The table below lists the work function and layer spacing of 11 sheets that contain sulfur, all of which were calculated with PBE+D3(BJ) in the unnamed code.

| crystal | form | work function (eV) | layer spacing (Å) |
|---|---|---|---|
| ReW2MoS8 | 2 layers | 4.08 | 6.0387 |
| MgTiP2S6 | 2 layers | 4.37 | 6.2933 |
| ReMoS4 | 2 layers | 4.42 | 6.0256 |
| GaTlTeS | 2 layers | 4.58 | 8.2169 |
| Hf2Te3S3 | 2 layers | 4.79 | 9.5862 |
| TaSeS | 5 layers | 4.89 | 6.1771 |
| TaWS4 | 2 layers | 5.84 | 6.0064 |
| VWS4 | 4 layers | 5.89 | 5.9078 |
| NbWS4 | 2 layers | 5.92 | 5.9118 |
| TaS2 | 5 layers | 5.95 | 6.0236 |
| VMoS4 | 2 layers | 5.97 | 5.9023 |

At the upper end of the layer spacing values stands Hf2Te3S3 with 9.5862 Å, and at the lower end stands VMoS4 with 5.9023 Å. As a rule, though not without exceptions, the crystals with a larger work function are those with a smaller layer spacing. An exception to the trend appears when Hf2Te3S3 is compared with ReW2MoS8. The work function of Hf2Te3S3, 4.79 eV, is larger than that of ReW2MoS8, 4.08 eV, and still its layer spacing is larger, 9.5862 Å against 6.0387 Å. The same kind of deviation also occurs for TaSeS relative to ReMoS4, where a larger work function (4.89 eV versus 4.42 eV) is accompanied by a layer spacing that is larger (6.1771 Å versus 6.0256 Å).